## Poisson's ratio and Young's modulus of crystals of space group Pm-3m

Below you'll find Poisson's ratio and Young's modulus for 12 crystals of space group Pm-3m. These are calculated values. I used GPAW with PBE.

| crystal | Poisson's ratio | Young's modulus (GPa) |
|---|---|---|
| Na4BrCl3 | 0.2537 | 33.58 |
| K4I3Cl | 0.2728 | 16.03 |
| Sc3GaC | 0.1693 | 202.33 |
| KNa3H4 | 0.1900 | 37.24 |
| Ti3TaC4 | 0.2133 | 471.57 |
| Pb4SeS3 | 0.2602 | 71.88 |
| Na4I3Cl | 0.2656 | 22.94 |
| Sc3GaGe | 0.2388 | 90.61 |
| Na4ClF3 | 0.2400 | 55.27 |
| Na4Cl3F | 0.2485 | 39.72 |
| Sc3GaSi | 0.2282 | 96.71 |
| Te | 0.3919 | 33.07 |

There is a rough inverse trend. A higher Young's modulus mostly comes with a lower Poisson's ratio. Compare Pb4SeS3 with KNa3H4. Pb4SeS3 has a higher Young's modulus (71.88 GPa against 37.24 GPa). Its Poisson's ratio, though, is higher: 0.2602 against 0.1900.